**Band gap and effective hole mass across crystals that contain phosphorus**

The table lists band gap and effective hole mass for 13 crystals that contain phosphorus, calculated at the PW91 level with SIESTA. The calculations use structures previously relaxed with PBEsol. Mean atomic masses derive from the chemical formulas, not from the calculations.

| crystal | mean atomic mass (u) | band gap (eV) | hole mass (mₑ) |
|---|---|---|---|
| Ga5SbAs2P2 (I-4m2) | 68 | 0.55 | 0.114 |
| AlInP2 (R3m) | 51 | 1.38 | 0.271 |
| AlGaInP3 (C222) | 51 | 1.52 | 0.249 |
| AlGaInP3 (C222_1) | 51 | 1.60 | 0.246 |
| AlGa2AsP2 (P3m1) | 51 | 1.37 | 0.193 |
| AlGa3AsP3 (R3m) | 50 | 1.49 | 0.232 |
| Al3GaIn2P6 (Cm) | 47 | 1.41 | 0.265 |
| K4BiPCl12 (R-3m) | 46 | 0.81 | 2.025 |
| Ca4AsPO (P4/mmm) | 40 | 1.24 | 0.364 |
| B5SbAs2P2 (I-4m2) | 39 | 0.40 | 0.263 |
| Al5GaP6 (P3m1) | 33 | 1.71 | 0.404 |
| AlB2PN2 (Cm) | 18 | 1.02 | 0.506 |
| AlB2PN2 (P3m1) | 18 | 0.80 | 0.382 |

- A higher mean atomic mass tends to go with a smaller effective hole mass.
- An exception is K4BiPCl12: its mean atomic mass is higher than that of AlB2PN2 (P3m1) (46 u against 18 u), yet its effective hole mass is larger (2.025 mₑ against 0.382 mₑ).
- Among these crystals, K4BiPCl12 shows the largest effective hole mass and Ga5SbAs2P2 the smallest, with 2.025 mₑ and 0.114 mₑ.